## Results for films that contain aluminium: band gap, ionisation energy, electron affinity and surface energy

For 13 films that contain aluminium, the following table gives the band gap, ionisation energy, electron affinity and surface energy as calculated with PBEsol in Quantum ESPRESSO.

```
crystal             crystal structure    film  band gap (eV)  ionisation energy (eV)  electron affinity (eV)  surface energy (J/m²)
Al2GaAs2P(11-20)                 P3m1   5.9 Å          0.275                    5.37                     5.1                  0.874
AlGa2AsP2(11-20)                 P3m1   5.9 Å          0.294                    5.38                     5.1                  0.896
Al2GaInSb2P2(010)                  Cm   6.2 Å          0.515                    5.03                     4.5                  0.540
Al4GaSb2As3(11-20)                R3m   8.3 Å          0.801                    5.06                     4.3                  0.626
AlGa2P2N(100)                    Imm2   3.6 Å          1.069                    5.20                     4.1                  0.779
Al2B2SbAs3(010)                    Cm   3.7 Å          1.262                    5.27                     4.0                  0.587
Al3In2P5(11-20)                   R3m   8.0 Å          1.281                    5.55                     4.3                  0.795
Al2GaN3(11-20)                   P3m1   4.7 Å          1.492                    5.36                     3.9                  2.339
Al2GaIn2As5(11-20)                R3m   4.1 Å          1.652                    5.36                     3.7                  0.524
AlGaInP3(010)                      Cm   3.9 Å          1.903                    5.67                     3.8                  0.683
AlIn3P4(11-20)                   P3m1   4.1 Å          2.000                    5.71                     3.7                  0.574
AlInO3(100)                      C2/m   6.3 Å          2.624                    6.78                     4.2                  0.463
CaLiAlF6(11-20)                  P312  10.0 Å          6.343                    8.53                     2.2                  0.737
```

The ionisation energy is highest for CaLiAlF6(11-20), at 8.53 eV, and lowest for Al2GaInSb2P2(010), at 5.03 eV. Crystals with a larger band gap tend to have a higher ionisation energy as well, though the relation is not strict.

The tendency does not hold for AlGa2P2N(100) and Al2GaAs2P(11-20). With 1.069 eV against 0.275 eV, AlGa2P2N(100) has the larger band gap, yet its ionisation energy is lower: 5.20 eV against 5.37 eV. Likewise, Al2B2SbAs3(010) has a larger band gap than AlGa2AsP2(11-20) (1.262 eV versus 0.294 eV) and still has an ionisation energy that is lower, with 5.27 eV against 5.38 eV. Splitting the table, we find a mean ionisation energy of 5.30 eV for the 8 crystals that contain gallium and of 6.37 eV for the rest.